For 10 crystals that contain nickel, the mean nearest-neighbour distance and density were calculated with SevenNet 0.13.0 at the SevenNet-0 level and are given in the table. Values of the mean atomic mass follow from the composition and were not obtained from the calculations.

```
crystal             mean atomic mass (u)  mean nearest-neighbour distance (Å)  density (g/cm³)
In4Ni6AgPd (Pmm2)                     85                                 2.54            8.519
Fe2CoNiB2 (Cm)                        42                                 2.04            7.819
Fe3Ni2AgPt6 (C2/m)                   130                                 2.64           15.242
ZnNi4O5 (C2/m)                        38                                 2.11            6.588
CoNi2RuSi8 (Cm)                       42                                 2.32            5.077
NiPd3 (P6_3/mmc)                      94                                 2.70           10.906
Fe3CoNi2 (C2/m)                       57                                 2.50            8.405
NiRuGe2 (P4/mmm)                      76                                 2.62            9.112
Al5Ni (Cmmm)                          32                                 2.70            3.565
HfNi3 (P6_3/mmc)                      89                                 2.53           11.448
```

The density and the mean atomic mass tend to increase together: crystals with a higher density mostly have a higher mean atomic mass. ZnNi4O5 has a higher density than CoNi2RuSi8 (6.588 g/cm³ against 5.077 g/cm³), but its mean atomic mass is lower (38 u against 42 u). The lower density of CoNi2RuSi8 compared with ZnNi4O5 follows from the room its atoms occupy, 13.685 Å³ per atom against 9.582 Å³. This outweighs their higher mean mass. Of all crystals in the table, Fe3Ni2AgPt6 has the highest density, at 15.242 g/cm³. Al5Ni has the lowest, at 3.565 g/cm³.